# Fermi velocity, Poisson's ratio, elastic constant C12 and Young's modulus of crystals that contain silver

For 10 crystals that contain silver, the Fermi velocity, Poisson's ratio, elastic constant C12 and Young's modulus were calculated with PBE in VASP 6.6.1 and are given in the table.

| crystal | structure | mean Fermi velocity (×10⁵ m/s) | Poisson's ratio | C12 (GPa) | Young's modulus (GPa) |
|---|---|---|---|---|---|
| AlCoAgRu | F-43m | 2.48 | 0.379 | 153.83 | 119.2 |
| AlNiAgRu | F-43m | 2.56 | 0.387 | 155.79 | 112.0 |
| AlCoAg | P3m1 | 3.12 | 0.351 | 102.03 | 102.6 |
| YInAg | I4mm | 4.09 | 0.315 | 46.93 | 69.1 |
| AlNiAgPt | P4mm | 5.23 | 0.370 | 132.94 | 113.8 |
| LuAg | CsCl type | 6.17 | 0.314 | 58.86 | 82.4 |
| Li2AgBi | Heusler | 6.89 | 0.378 | 39.28 | 29.1 |
| AgSn3 | P-6m2 | 9.58 | 0.418 | 47.79 | 25.0 |
| AgPb | CsCl type | 10.78 | 0.436 | 51.07 | 20.1 |
| Zn2CuAg | P4/mmm | 11.97 | 0.374 | 94.96 | 76.3 |

The Fermi velocity ranges from 2.48 ×10⁵ m/s for AlCoAgRu to 11.97 ×10⁵ m/s for Zn2CuAg. Crystals with a higher Young's modulus tend to have a lower Fermi velocity. This does not hold for AlNiAgPt and AlCoAg. The Young's modulus of AlNiAgPt is higher, 113.8 GPa against 102.6 GPa, while its Fermi velocity is higher, 5.23 ×10⁵ m/s against 3.12 ×10⁵ m/s. A further exception is found for LuAg and YInAg: the Young's modulus of LuAg is higher (82.4 GPa against 69.1 GPa), yet its Fermi velocity is higher than that of YInAg (6.17 ×10⁵ m/s against 4.09 ×10⁵ m/s). The mean Fermi velocity is 3.35 ×10⁵ m/s for the 4 crystals that contain aluminium and 8.25 ×10⁵ m/s for all others in the table.